Crystals of space group P1 that contain phosphorus: band gap, volume per atom and effective hole mass

For 7 crystals of space group P1 that contain phosphorus, the band gap, volume per atom and effective hole mass are given in the following table. The values were obtained from calculations with PBEsol in VASP. Unlike the other values, the mean atomic mass is not a calculated result. It is taken from the formula.

```
crystal        band gap (eV)  mean atomic mass (u)  volume per atom (Å³)  hole mass (mₑ)
Cd4SiGe3As4P4           0.45                    70                 23.22             0.1
Ga4InAs2P3              0.97                    64                 22.06             0.1
AlGa5As4P2              1.00                    61                 21.82             0.1
Al2GaAs2P               1.27                    51                 21.98             0.2
Al4GaAs2P3              1.38                    42                 21.34             0.3
B3PC6N2                 1.59                    14                  6.61             0.4
B3P2C6N                 1.46                    15                  7.42             0.4
```

The smallest band gap in this set, 0.45 eV, belongs to Cd4SiGe3As4P4, and the largest band gap, 1.59 eV, belongs to B3PC6N2. Without exception, the crystal that comes first by band gap comes last by mean atomic mass, and so on through the whole table. Measured band gaps are usually larger than those calculated with PBEsol.